A table of crystals that contain chlorine with volume per atom, density and band gap

The volume per atom, density and band gap below are computed values. We got them with SCAN in VASP 6.6.1, for 8 crystals that contain chlorine.

| crystal | structure | volume per atom (Å³) | density (g/cm³) | band gap (eV) |
|---|---|---|---|---|
| NaLiCl2 | P4/mmm | 19.146 | 2.186 | 6.5 |
| CaCl2 | fluorite | 24.837 | 2.473 | 5.4 |
| Ca3AsCl3 | Pm-3m | 26.851 | 2.664 | 2.2 |
| K2PdCl4 | P4/mmm | 28.689 | 2.699 | 1.8 |
| CaClF | P4/nmm | 17.039 | 3.071 | 6.3 |
| SrClF | P4/nmm | 19.659 | 4.000 | 6.5 |
| BaClF | P4/nmm | 23.146 | 4.586 | 5.9 |
| InAgPCl | P-6m2 | 25.309 | 4.742 | 0.0 |

- Here's a series where just one element moves down its group: CaClF 6.3 eV, SrClF 6.5 eV, BaClF 5.9 eV. The band gap goes up at some steps and down at others.
- The volume per atom and the band gap mostly pull in opposite directions. The crystals with the larger volume per atom tend to have the smaller band gap.
- The trend isn't perfect. Compare SrClF with CaClF. Volume per atom: 19.659 Å³ and 17.039 Å³. Band gap: 6.5 eV and 6.3 eV. So SrClF has the larger volume per atom, but its band gap is larger.
- Average the band gap over the 3 crystals that contain fluorine. You get 6.2 eV. Over the rest, 3.2 eV.